Density and density of states near the Fermi level of crystals of space group Cm

The table lists density and density of states near the Fermi level for 13 crystals of space group Cm, all computed with PBEsol in VASP 6.6.1.

| crystal | density (g/cm³) | DOS within 0.2 eV of the Fermi level (states/eV per atom) |
|---|---|---|
| Si3Sn2 | 4.221 | 0.071 |
| SiGe3Sn4 | 5.333 | 0.109 |
| Ga3SbPN | 5.494 | 0.124 |
| Si5Sn3 | 4.132 | 0.149 |
| Sn5C3 | 6.532 | 0.233 |
| Al3NiAg3 | 7.389 | 0.237 |
| HfSi3SnC3 | 6.303 | 0.262 |
| Bi2Sb2P3Cl3 | 5.021 | 0.285 |
| W2GeSn3 | 12.125 | 0.318 |
| Au3SiSn3 | 10.446 | 0.349 |
| Ni3CuSn2Bi | 9.671 | 0.511 |
| TaVH | 11.688 | 0.615 |
| In4Ni5Sn | 8.928 | 0.660 |

The highest density belongs to W2GeSn3 (12.125 g/cm³) and the lowest to Si5Sn3 (4.132 g/cm³). The density and the density of states near the Fermi level tend to move together: higher density, higher density of states near the Fermi level. W2GeSn3 breaks the pattern relative to In4Ni5Sn, with a higher density (12.125 g/cm³ vs 8.928 g/cm³) but a lower density of states near the Fermi level (0.318 states/eV per atom vs 0.660 states/eV per atom).